For 6 crystals of space group R-3m that contain copper we calculated the electron–phonon coupling constant, c-axis phonon-limited resistivity at 300 K and volume per atom with r2SCAN, using the unnamed plane-wave code. The results are collected in the table below. Mean atomic masses were computed from the chemical formulae and do not depend on the calculations.

```
crystal  mean atomic mass (u)  electron–phonon coupling λ  c-axis phonon-limited resistivity at 300 K (μΩ cm)  volume per atom (Å³)
CuAgSn                     97                         0.4                                               23.34                 19.28
Cu5Pt3                    113                         0.2                                                8.10                 13.17
InCuSn                     99                         0.4                                                8.09                 21.37
AlCu                       45                         0.3                                                6.10                 13.32
CuPt                      129                         0.2                                                4.93                 13.61
Cu                         64                         0.1                                                1.89                 11.44
```

Broadly speaking, the electron–phonon coupling constant follows the volume per atom: where one is larger, the other is usually larger. CuPt and AlCu depart from this pattern: with 13.61 Å³ against 13.32 Å³, CuPt has the larger volume per atom, yet its electron–phonon coupling constant of 0.2 is smaller than the 0.3 found for AlCu.